### The net spin moments per atom of crystals that contain oxygen

The table below lists the net spin moments per atom of 15 crystals that contain oxygen, as calculated with r2SCAN in the unnamed plane-wave code. Before these calculations, the structures had been relaxed using PBE. Unlike the other columns, the mean atomic mass was taken from the formula rather than calculated.

```
crystal       structure  net moment per atom (μB)  mean atomic mass (u)
TiVO4                Pc                     0.167                 27.13
VO2                C2/m                     0.333                 27.65
FeAgC2O6            R-3                     0.500                 28.37
Li2Mn3CdO8         R-3m                     0.643                 29.94
MgCuO2               Cm                     0.250                 29.96
V2O3               R-3c                     0.000                 29.98
Co3NiO6              R3                     0.100                 33.15
Mn4O5              Cmcm                     2.000                 33.31
Ti3InO6              R3                     0.300                 35.44
Ca4Mn2In2O11     P4/mmm                     0.316                 35.57
Sr2ZrMnO6        P4/mmm                     0.300                 41.74
HfV2MoO8             P2                     0.333                 42.03
TaVO4            Cmc2_1                     0.333                 49.31
TaVO4             P-4m2                     0.333                 49.31
Ba3Ru2SnO9         Cmmm                     0.287                 58.46
```

The largest net spin moment per atom in the table was that of Mn4O5 (2.000 μB), and the smallest was that of V2O3 (0.000 μB). The values did not reveal any clear connection between the net spin moment per atom and the mean atomic mass.